Computed formation energy, bulk modulus, shear modulus and volume per atom of crystals that contain silicon

For 6 crystals that contain silicon, I calculated the formation energy, bulk modulus, shear modulus and volume per atom with PBE, using VASP. The values are collected below.

| crystal | formation energy (eV/atom) | bulk modulus (GPa) | shear modulus (GPa) | volume per atom (Å³) |
|---|---|---|---|---|
| Si5GeSn2 (Pm) | 0.10 | 66.99 | 46.3 | 24.29 |
| Si4GeSn (Imm2) | 0.10 | 70.23 | 49.5 | 23.24 |
| Mg8SiGe3 (Pm-3m) | -0.25 | 51.66 | 43.8 | 21.84 |
| PdPtSi (P-62m) | -0.71 | 196.76 | 53.4 | 14.71 |
| Fe3RuSi4 (R3) | -0.52 | 216.76 | 125.5 | 11.63 |
| Hf2SiSnO8 (P2) | -2.76 | 195.94 | 84.8 | 11.14 |

The volume per atom ranges from 11.14 Å³ for Hf2SiSnO8 to 24.29 Å³ for Si5GeSn2. Crystals with a higher formation energy tend to have a larger volume per atom as well, although the trend is not strict. Compare Fe3RuSi4 with PdPtSi. The formation energy is -0.52 eV/atom for Fe3RuSi4 and -0.71 eV/atom for PdPtSi, so it is higher for Fe3RuSi4, yet the volume per atom of Fe3RuSi4, 11.63 Å³, is smaller than the 14.71 Å³ of PdPtSi. Averaged over the 3 crystals that contain germanium, the volume per atom is 23.12 Å³. For the rest of the table the mean is 12.49 Å³.